### Point defects in crystals that contain molybdenum compared by change in volume per atom, density of states near the Fermi level and distance to the site's neighbours

Take 13 point defects in crystals that contain molybdenum. Their change in volume per atom, density of states near the Fermi level and distance to the site's neighbours, as listed below, were obtained from PBEsol calculations in GPAW.

| crystal | crystal structure | defect | change in volume (%) | DOS within 0.4 eV of the Fermi level (states/eV per atom) | mean distance to neighbours (Å) |
|---|---|---|---|---|---|
| GaMoAs | I4mm | 11.1% Pb | 5.319 | 0.366 | 3.025 |
| TiPd2MoSi4 | P4/mmm | Au-doped, cell of 32 atoms | 0.889 | 0.482 | 2.862 |
| MoGe2 | Pnma | 12.5% Si | -1.138 | 0.140 | 2.746 |
| TiMo7 | Cmmm | 14.3% Nb | 1.562 | 0.627 | 2.726 |
| WMoSi2Ge2 | P4mm | 6.25% Ga | 0.037 | 0.197 | 2.672 |
| MoAs | I4_1md | 25% P, +0.5% biaxial strain in the (001) plane | -1.970 | 0.653 | 2.496 |
| MoP | WC type | W-doped, +1.2% biaxial strain in the (0001) plane, cell of 36 atoms | 0.038 | 0.410 | 2.452 |
| NbMoB4 | P6/mmm | Ta-doped, cell of 24 atoms | 0.001 | 0.380 | 2.411 |
| Mo5SiB2 | I4/mcm | C-doped, cell of 32 atoms | -0.350 | 0.621 | 2.313 |
| NbMoC2 | P-3m1 | 11.1% Ta | 0.036 | 0.582 | 2.253 |
| Ta2Mo3C5 | P-6m2 | 20% O | 0.433 | 0.460 | 2.242 |
| WMoC2 | Pmm2 | 25% B | 2.171 | 0.353 | 2.208 |
| MoN | P6_3/mmc | 25% Mn | -3.607 | 0.478 | 2.079 |

Does the change in volume per atom follow the density of states near the Fermi level? In this table, not in any clear way. In the table, MoAs with 25% P has the highest density of states near the Fermi level. That value is 0.653 states/eV per atom. At the other end sits MoGe2 with 12.5% Si, with 0.140 states/eV per atom.